For 11 crystals that contain selenium, the formation energy, band gap and volume per atom were calculated with r2SCAN+D4 using the unnamed plane-wave code and are given below.

| crystal | structure | formation energy (eV/atom) | band gap (eV) | volume per atom (Å³) |
|---|---|---|---|---|
| Na2H6SeSO10 | P1 | −1.31 | 4.84 | 10.88 |
| Bi8Te3SeO8 | C2/m | −1.02 | 0.32 | 19.69 |
| Zn2SeS | I-42d | −0.94 | 2.29 | 20.85 |
| ZnBe3TeSe2S | Cm | −0.82 | 2.15 | 18.90 |
| AlSe | Pnnm | −0.75 | 1.89 | 26.25 |
| Zn3CdSe4 | I-42m | −0.61 | 1.81 | 23.28 |
| ZnCd3Se4 | I-42m | −0.59 | 1.26 | 24.31 |
| ZnHgSe2 | Pna2_1 | −0.53 | 0.54 | 25.57 |
| Cd5HgTe4Se2 | P3m1 | −0.53 | 0.43 | 32.69 |
| Cu3AsSeS3 | R3m | −0.28 | 0.00 | 18.70 |
| Ga2Ag2Se3S | P3m1 | −0.12 | 0.00 | 23.84 |

The band gap and the formation energy tend to run in opposite directions: a larger band gap usually comes with a lower formation energy. Zn3CdSe4 and Bi8Te3SeO8 run against this tendency. The band gap is 1.81 eV for Zn3CdSe4 and 0.32 eV for Bi8Te3SeO8, but the formation energy of Zn3CdSe4, −0.61 eV/atom, is higher than that of Bi8Te3SeO8, −1.02 eV/atom.

Calculations of this kind cannot tell whether each of these crystals can be prepared, and some of them exist only on paper.